Crystals that contain oxygen and their calculated band gap, density and volume per atom

Calculated values of the band gap, density and volume per atom are reported for 9 crystals that contain oxygen. VASP was used throughout, with PBEsol as the method. The mean atomic mass in the table is not a result of the calculations but follows directly from the chemical formula. Measured band gaps are, as a rule, larger than those calculated with PBEsol.

```
crystal         structure  band gap (eV)  density (g/cm³)  volume per atom (Å³)  mean atomic mass (u)
Zr3O               P6_322            0.0              6.9                  17.4                 72.42
Sn3O               P6_322            0.0              7.3                  21.1                 93.03
ZrO3            ReO3 type            0.0              3.3                  17.6                 34.81
SnO                    Cm            0.4              6.1                  18.4                 67.35
PbO             rock salt            0.5             10.7                  17.4                111.60
SnO2                   Cm            1.4              6.1                  13.7                 50.24
SrMg3O4            P4/mmm            2.2              4.0                  11.8                 28.07
PbZrO3   cubic perovskite            2.3              8.1                  14.2                 69.28
SiO2               P3_221            5.7              2.6                  12.8                 20.03
```

The highest density in the table is found for PbO (10.7 g/cm³), and the lowest for SiO2 (2.6 g/cm³). Crystals with a higher density tend to have a higher mean atomic mass as well. This tendency does not hold for SrMg3O4 and ZrO3. Although SrMg3O4 has the higher density of the two (4.0 g/cm³ against 3.3 g/cm³), its mean atomic mass, 28.07 u, is lower than that of ZrO3, 34.81 u. For ZrO3, a higher mean atomic mass is found than for SrMg3O4, yet its density is lower. The reason is the volume per atom, which amounts to 17.6 Å³ for ZrO3 and 11.8 Å³ for SrMg3O4. Because the density is the ratio of mean atomic mass to volume per atom, the larger volume of ZrO3 accounts for the difference.